The table holds calculated mean nearest-neighbour distance, electron affinity, minimum direct gap and surface energy of 8 films with (010) faces. Method: PBEsol. Program: VASP.

```json
[
  {"crystal": "SiO2(010)", "crystal structure": "Cc", "film": "4.4 Å", "mean nearest-neighbour distance (Å)": 1.63, "electron affinity (eV)": 2.87, "minimum direct gap (eV)": 5.44, "surface energy (J/m²)": 0.566},
  {"crystal": "MgZn2CdTe4(010)", "crystal structure": "Cm", "film": "11.0 Å", "mean nearest-neighbour distance (Å)": 2.65, "electron affinity (eV)": 3.62, "minimum direct gap (eV)": 1.72, "surface energy (J/m²)": 0.314},
  {"crystal": "BiSbTe4(010)", "crystal structure": "C2/m", "film": "4.6 Å", "mean nearest-neighbour distance (Å)": 2.81, "electron affinity (eV)": 3.62, "minimum direct gap (eV)": 0.42, "surface energy (J/m²)": 0.300},
  {"crystal": "Ga4Sb3As(010)", "crystal structure": "Cm", "film": "8.5 Å", "mean nearest-neighbour distance (Å)": 2.54, "electron affinity (eV)": 4.01, "minimum direct gap (eV)": 0.96, "surface energy (J/m²)": 0.551},
  {"crystal": "Al2GaSb3(010)", "crystal structure": "Cm", "film": "13.0 Å", "mean nearest-neighbour distance (Å)": 2.65, "electron affinity (eV)": 4.21, "minimum direct gap (eV)": 0.90, "surface energy (J/m²)": 0.592},
  {"crystal": "GaIn2Sb3(010)", "crystal structure": "Imm2", "film": "20.3 Å", "mean nearest-neighbour distance (Å)": 2.71, "electron affinity (eV)": 4.26, "minimum direct gap (eV)": 0.18, "surface energy (J/m²)": 0.474},
  {"crystal": "Cd5Se2S3(010)", "crystal structure": "Cm", "film": "8.4 Å", "mean nearest-neighbour distance (Å)": 2.50, "electron affinity (eV)": 4.34, "minimum direct gap (eV)": 1.53, "surface energy (J/m²)": 0.374},
  {"crystal": "MgV2O6(010)", "crystal structure": "C2/m", "film": "5.2 Å", "mean nearest-neighbour distance (Å)": 1.72, "electron affinity (eV)": 5.08, "minimum direct gap (eV)": 2.57, "surface energy (J/m²)": 0.419}
]
```

BiSbTe4(010) has the largest mean nearest-neighbour distance in the table, 2.81 Å. The smallest mean nearest-neighbour distance belongs to SiO2(010), with 1.63 Å. Where the minimum direct gap is larger, the mean nearest-neighbour distance is mostly smaller. MgZn2CdTe4(010) does not follow this. Its minimum direct gap is larger than that of Ga4Sb3As(010), 1.72 eV against 0.96 eV. Yet its mean nearest-neighbour distance is larger: 2.65 Å against 2.54 Å.